Crystals of space group P-3m1 that contain palladium compared by formation energy and elastic constant C12

The table covers 16 crystals of space group P-3m1 that contain palladium. Each row gives formation energy and elastic constant C12 as calculated with MACE-MPA-0, using MACE.

```
crystal	formation energy (eV/atom)	C12 (GPa)
AlPd2Si2	-0.42	122.12
Cr2PdRuP4	-0.41	151.10
Co2PdSi6	-0.39	132.96
PdPtTe2	-0.32	99.64
Au2PdSn3	-0.30	76.14
NiAu2PdSn4	-0.30	76.11
CuPdSn2	-0.27	79.86
CoCu2Pd3Sn6	-0.27	84.09
Au3PdSn4	-0.27	75.00
NiPdBi2	-0.18	69.09
Fe3Co2Pd	0.03	142.47
FeNi4Pd	0.05	141.72
Ni5Pd	0.07	164.43
NiPd	0.08	145.60
FeCoPd	0.09	120.88
CoCuPd	0.11	123.55
```

CoCuPd has the highest formation energy in the table, 0.11 eV/atom, and AlPd2Si2 the lowest, -0.42 eV/atom. Between the elastic constant C12 and the formation energy, this table shows no clear relation.